For 9 elemental crystals, the table gives the transverse speed of sound, longitudinal speed of sound and c-axis Drude plasma energy. These are calculated values, obtained with PBE in GPAW 26.7.0.

```
crystal        transverse speed of sound (km/s)  longitudinal speed of sound (km/s)  c-axis Drude plasma energy (eV)
Si (I4_1/amd)                               4.2                               7.693                           10.707
Mo (bcc)                                    3.4                               6.412                            8.470
Mg (hcp)                                    3.2                               5.907                            8.060
Zr (hcp)                                    2.3                               4.636                            4.277
Hf (hcp)                                    2.1                               3.732                            4.255
Ag (hcp)                                    1.7                               3.576                            8.846
Ag (P6_3/mmc)                               1.7                               3.575                            8.791
Sn (I4/mmm)                                 1.0                               2.774                           10.727
Tl (hcp)                                    0.7                               1.769                            8.159
```

The c-axis Drude plasma energy is highest for Sn, with 10.727 eV, and lowest for Hf, with 4.255 eV. Knowing the c-axis Drude plasma energy of a crystal here tells you little about its transverse speed of sound. The c-axis Drude plasma energy of Si (10.707 eV) is close to that of Sn (10.727 eV), yet their transverse speed of sound differs clearly, at 4.2 km/s and 1.0 km/s.